This table collects calculated minimum optical phonon frequency and elastic constant C11 for 6 crystals of three elements. The method throughout is SevenNet-l3i5, and the program is SevenNet.

| crystal | structure | min. optical phonon at Γ (cm⁻¹) | C11 (GPa) |
|---|---|---|---|
| Cs2AuF4 | I4/mmm | 40 | 39.5 |
| AlInS3 | P6_3/mmc | −27 | 112.7 |
| CaZn3O4 | P3m1 | 29 | 153.1 |
| PdRu2Si3 | P4mm | 52 | 174.7 |
| Co3Ag3Sn2 | R3m | 45 | 197.4 |
| Al3InO6 | R-3 | 125 | 376.0 |

Of the crystals listed, Al3InO6 has the highest elastic constant C11, at 376.0 GPa, and Cs2AuF4 has the lowest elastic constant C11, at 39.5 GPa. The elastic constant C11 and the minimum optical phonon frequency tend to go together here. Where the elastic constant C11 is higher, the minimum optical phonon frequency is mostly higher as well. AlInS3 and Cs2AuF4 show an exception. The elastic constant C11 is higher for AlInS3 (112.7 GPa, against 39.5 GPa for Cs2AuF4), yet the minimum optical phonon frequency of AlInS3 is lower: −27 cm⁻¹ against 40 cm⁻¹. When checking the phonon frequencies below, look first for negative entries. Each of them marks an imaginary frequency, which means the structure is not stable in the form listed.